This page collects the density of states near the Fermi level and density of 9 crystals of space group P4/mmm, as calculated with optB88-vdW in VASP. The column for mean atomic mass is derived from the formula alone and is not a calculated result.

```
crystal   DOS within 0.2 eV of the Fermi level (states/eV per atom)  density (g/cm³)  mean atomic mass (u)
Al5Ag                                                         0.380              4.0                 40.46
SrCrO2                                                        0.738              5.2                 42.90
SrCuO2                                                        0.186              5.7                 45.79
Al3NiCu2                                                      0.237              5.7                 44.46
Al3NiAg2                                                      0.289              6.5                 59.23
Al3NiRu2                                                      0.575              7.2                 56.96
In2CuIr                                                       0.533             11.6                121.35
AgAu                                                          0.295             14.3                152.42
TaCo2Ir                                                       0.814             15.5                122.76
```

- There is a general tendency here: where the mean atomic mass is higher, the density is usually higher as well.
- This does not hold for Al3NiAg2 and Al3NiRu2. The mean atomic mass of Al3NiAg2 is higher (59.23 u against 56.96 u), but its density of 6.5 g/cm³ is lower than the 7.2 g/cm³ of Al3NiRu2.
- Al3NiAg2 has heavier atoms than Al3NiRu2 but is less dense. The reason is the volume per atom, which is 15.039 Å³ for Al3NiAg2 and 13.092 Å³ for Al3NiRu2.
- In this set, Al5Ag has the lowest density, at 4.0 g/cm³, and TaCo2Ir the highest density, at 15.5 g/cm³.